Table of density of states near the Fermi level and maximum atomic spin moment for point defects in crystals that contain chromium

The table lists the calculated density of states near the Fermi level and maximum atomic spin moment of 13 point defects in crystals that contain chromium. All values were obtained with r2SCAN in VASP 6.6.1.

\begin{tabular}{lrrrr}
\hline
crystal & crystal structure & defect & DOS within 0.4 eV of the Fermi level (states/eV per atom) & max. spin moment of an atom (μB) \\
\hline
Ti3CrN4 & Pm-3m & 25\% Cl & 0.458 & 3.23 \\
CrO2 & P4\_2/mnm & O vacancy, cell of 23 atoms & 0.304 & 2.50 \\
LaCrGe3 & P6\_3/mmc & 25\% Mn & 0.363 & 3.42 \\
Sr3CrN3 & P6\_3/m & Cu-doped, cell of 28 atoms & 0.205 & 0.07 \\
Sr2HfCrO6 & Fm-3m & Sb-doped, cell of 40 atoms & 0.233 & 2.31 \\
Ti2CrN3 & P-3m1 & 25\% W & 0.371 & 2.77 \\
NbCrO4 & I-4m2 & 12.5\% N & 0.283 & 2.54 \\
TiCrB4 & P6/mmm & Mg-doped, cell of 24 atoms & 0.348 & 2.21 \\
CrC & rock salt & V-doped, cell of 32 atoms & 0.469 & 2.19 \\
CrIr3 & Cu3Au type & W-doped, cell of 32 atoms & 0.697 & 2.53 \\
CrS2 & Pa-3 & 12.5\% Cl & 0.182 & 2.92 \\
Cr2FeS4 & spinel & Fe vacancy, cell of 27 atoms & 0.230 & 3.60 \\
CrAg2O2 & P-3m1 & Cr vacancy, cell of 34 atoms & 0.232 & 2.39 \\
\hline
\end{tabular}

W-doped CrIr3 shows the highest density of states near the Fermi level in the table, 0.697 states/eV per atom. The lowest density of states near the Fermi level, 0.182 states/eV per atom, belongs to CrS2 with 12.5% Cl. In this set, the maximum atomic spin moment does not follow the density of states near the Fermi level in any clear way.